This table holds 8 point defects in crystals that contain silicon. Its columns give the maximum gap near the Fermi level and substitution energy. All values came from PBEsol calculations in GPAW 26.7.0.

| crystal | crystal structure | defect | max. gap near the Fermi level (eV) | substitution energy (eV) |
|---|---|---|---|---|
| ZrHfSi2O8 | I-4m2 | Ge-doped, cell of 48 atoms | 4.702 | 3.638 |
| HfSiC2 | P3m1 | La-doped, cell of 48 atoms | 0.327 | 2.729 |
| SiGe | Imm2 | In-doped, cell of 30 atoms | 0.332 | 0.923 |
| Ti2Pt2SiGe | R3m | P-doped, cell of 24 atoms | 0.902 | 0.902 |
| Si3Ge7 | R3m | Sb-doped, cell of 30 atoms | 0.242 | 0.888 |
| ZnSiAs2 | I-42d | In-doped, cell of 32 atoms | 0.910 | 0.562 |
| Si | diamond | As-doped, cell of 54 atoms | 0.361 | 0.351 |
| Si3Ge2SnN8 | Pm | Al-doped, cell of 28 atoms | 2.575 | -1.059 |

No clear pattern connected substitution energy with maximum gap near the Fermi level among these crystals. The largest maximum gap near the Fermi level belonged to Ge-doped ZrHfSi2O8. It came to 4.702 eV. The smallest belonged to Sb-doped Si3Ge7, at 0.242 eV.

The defect energies were for neutral defects, with atoms exchanged with the pure elements.